Calculations with GPAW at the LDA level furnish the densities of states near the Fermi level of the 8 crystals of space group Cmmm that contain silicon collected in the following table. Before these calculations, the structures were relaxed using PBE. It should be borne in mind that the mean atomic mass follows from the formula rather than from the calculations.

```
crystal    mean atomic mass (u)  DOS within 0.2 eV of the Fermi level (states/eV per atom)
WMoSi2Ge2                 80.20                                                      0.178
TaWSi4                    79.52                                                      0.240
BaScInSi2                 70.66                                                      0.522
HfTiSi2                   70.63                                                      0.528
TiNbSi2                   49.24                                                      0.528
TiTaSi2                   71.25                                                      0.549
ZrTiSi2                   48.82                                                      0.561
TiVSi2                    38.74                                                      0.660
```

On the whole, crystals with a higher mean atomic mass have a lower density of states near the Fermi level, though the tendency is not without exceptions. The tendency does not hold for TiTaSi2 and HfTiSi2. Although the mean atomic mass of TiTaSi2 is higher (71.25 u as against 70.63 u), its density of states near the Fermi level of 0.549 states/eV per atom is higher than the 0.528 states/eV per atom of HfTiSi2. Replacing one element by the one below it in the same group does not change the density of states near the Fermi level in a consistent direction, as the series TiVSi2 0.660 states/eV per atom, TiNbSi2 0.528 states/eV per atom, TiTaSi2 0.549 states/eV per atom shows. The density of states near the Fermi level ranges from 0.178 states/eV per atom for WMoSi2Ge2 to 0.660 states/eV per atom for TiVSi2. Averaged over the 5 crystals that contain titanium, the density of states near the Fermi level is 0.565 states/eV per atom, compared with 0.313 states/eV per atom for the others.